**Computed volume per atom, formation energy and band gap of crystals that contain arsenic**

For 19 crystals that contain arsenic, the table gives the volume per atom, formation energy and band gap, as calculated with HSE06 in the unnamed plane-wave code.

| crystal | structure | volume per atom (Å³) | formation energy (eV/atom) | band gap (eV) |
|---|---|---|---|---|
| Al5In3Sb4As4 | Cm | 28.71 | -0.19 | 0.7 |
| BaMg2As2 | P-3m1 | 26.98 | -1.10 | 1.7 |
| MgSiSbAs | P-4 | 26.46 | -0.24 | 1.5 |
| Sr2ZnAsP | Cmc2_1 | 26.35 | -1.07 | 1.2 |
| AlIn5As3P3 | P3m1 | 26.10 | -0.38 | 1.1 |
| Y5ScAs3Te3 | Cm | 26.06 | -1.71 | 0.0 |
| MgBePb2As4 | I-4 | 25.96 | -0.15 | 0.4 |
| Al6Ag2AsP3Te4 | Fmm2 | 25.55 | -0.55 | 1.3 |
| Al3GaCd4As4S4 | R3m | 23.97 | -0.71 | 1.9 |
| Ga3AuAs2Se2 | P-4m2 | 23.81 | -0.43 | 0.4 |
| AlIn3As3N | P3m1 | 23.54 | -0.14 | 0.0 |
| MgSiAs2 | I-42d | 23.42 | -0.41 | 1.8 |
| NbMoAs4 | P2/m | 17.18 | -0.49 | 0.0 |
| InAsF6 | R-3 | 16.86 | -2.19 | 5.2 |
| Mo6As5P | P-62m | 15.47 | -0.38 | 0.0 |
| B2AsP | Cm | 12.54 | -0.28 | 1.7 |
| Co2As2O7 | C2/m | 12.01 | -1.41 | 3.6 |
| Ag2AsPN4 | I-4 | 11.84 | 0.24 | 2.7 |
| Ti3AsO2 | P-3m1 | 11.73 | -1.70 | 0.0 |

Volume per atom: maximum 28.71 Å³ (Al5In3Sb4As4), minimum 11.73 Å³ (Ti3AsO2). No clear link between band gap and volume per atom is visible here. The 5 crystals that contain aluminium have a mean volume per atom of 25.57 Å³, the others one of 19.76 Å³.